Table entries give the density and lattice parameter a for 6 crystals of space group Imma that contain lead. These values come from r2SCAN calculations carried out in the unnamed plane-wave code. The mean atomic mass is not a calculated result. It follows directly from the chemical formula.

<table>
<tr><th>crystal</th><th>mean atomic mass (u)</th><th>density (g/cm³)</th><th>a (Å)</th></tr>
<tr><td>Sn3PbSeS3</td><td>92.31</td><td>5.95</td><td>8.36</td></tr>
<tr><td>BaCu2PbTe4</td><td>122.75</td><td>6.72</td><td>6.84</td></tr>
<tr><td>InRuPb</td><td>141.03</td><td>10.40</td><td>6.28</td></tr>
<tr><td>BaPbO3</td><td>78.51</td><td>8.26</td><td>6.05</td></tr>
<tr><td>PbZrO3</td><td>69.28</td><td>8.13</td><td>5.86</td></tr>
<tr><td>RuPbO3</td><td>71.25</td><td>9.56</td><td>5.58</td></tr>
</table>

The table shows a tendency for the mean atomic mass to grow as the lattice parameter a grows. Sn3PbSeS3 and InRuPb run against this tendency. Sn3PbSeS3 has the larger lattice parameter a (8.36 Å against 6.28 Å), yet its mean atomic mass is lower (92.31 u against 141.03 u). The lattice parameter a ranges from 5.58 Å for RuPbO3 to 8.36 Å for Sn3PbSeS3. Among the 3 entries that contain oxygen, the mean lattice parameter a is 5.83 Å. Among the other entries, it is 7.16 Å.